**Results for crystals of four elements: formation energy, elastic constant C44, elastic constant C11 and Poisson's ratio**

Using UPET 0.3.1 at the PET-OMat-S level, we calculated the formation energy, elastic constant C44, elastic constant C11 and Poisson's ratio of 9 crystals of four elements. The values are listed below.

| crystal | structure | formation energy (eV/atom) | C44 (GPa) | C11 (GPa) | Poisson's ratio |
|---|---|---|---|---|---|
| NiAgPI | R3m | 0.0764 | 1.92 | 75 | 0.430 |
| Nb4Co4NiRu | P4/mmm | -0.0512 | 64.20 | 225 | 0.375 |
| InCuAuSb | P3m1 | -0.1007 | 32.22 | 100 | 0.371 |
| Al5Sb2As2P | R3m | -0.3223 | 30.79 | 107 | 0.261 |
| NbW2CN2 | P-6m2 | -0.5865 | 203.03 | 644 | 0.235 |
| CaMnCoP2 | I-4m2 | -0.8747 | 77.28 | 234 | 0.138 |
| ZrTaCN | P4/mmm | -1.1660 | 122.60 | 490 | 0.256 |
| BaZrPCl | R3m | -1.3287 | 20.29 | 70 | 0.302 |
| Hf2VCN2 | P3m1 | -1.3298 | 169.93 | 450 | 0.230 |

NiAgPI has the highest formation energy in the table, at 0.0764 eV/atom, whereas the lowest formation energy belongs to Hf2VCN2, at -1.3298 eV/atom. As the Poisson's ratio becomes higher, the formation energy mostly becomes higher too, with some exceptions. Compare BaZrPCl with NbW2CN2: BaZrPCl has the higher Poisson's ratio (0.302 against 0.235) but the lower formation energy (-1.3287 eV/atom against -0.5865 eV/atom). A similar Poisson's ratio does not imply a similar formation energy. For Al5Sb2As2P and ZrTaCN the Poisson's ratios are 0.261 and 0.256, whereas the formation energies are -0.3223 eV/atom and -1.1660 eV/atom.